## Calculated volume per atom and density of crystals of space group I4_1/amd that contain nitrogen

Below are 13 crystals of space group I4_1/amd that contain nitrogen with their volume per atom and density, as calculated using UPET with PET-MAD-S 1.6.

| crystal | volume per atom (Å³) | density (g/cm³) |
|---|---|---|
| ZrNbN2 | 11.49 | 7.7 |
| Ti2N | 12.56 | 4.8 |
| W2N | 12.06 | 17.5 |
| Mo2N | 11.95 | 9.5 |
| YInN2 | 13.63 | 7.1 |
| V2N | 10.53 | 6.1 |
| BaLi4N2 | 14.78 | 3.1 |
| BaAg4N2 | 18.97 | 7.5 |
| Ta2N | 13.36 | 15.6 |
| ScInN2 | 11.94 | 6.5 |
| ScAlN2 | 9.88 | 4.2 |
| BaNa4N2 | 21.59 | 2.8 |
| TiNbN2 | 10.15 | 6.9 |

Of all entries, BaNa4N2 has the largest volume per atom at 21.59 Å³, while ScAlN2 has the smallest at 9.88 Å³. Sorting by density does not bring the volumes per atom into any recognisable pattern. Dividing the mean atomic mass (in u) by the volume per atom (in Å³) and multiplying by 1.6605 yields the density in g/cm³. Mean volume per atom: 18.45 Å³ for the 3 crystals that contain barium, 11.76 Å³ for all others.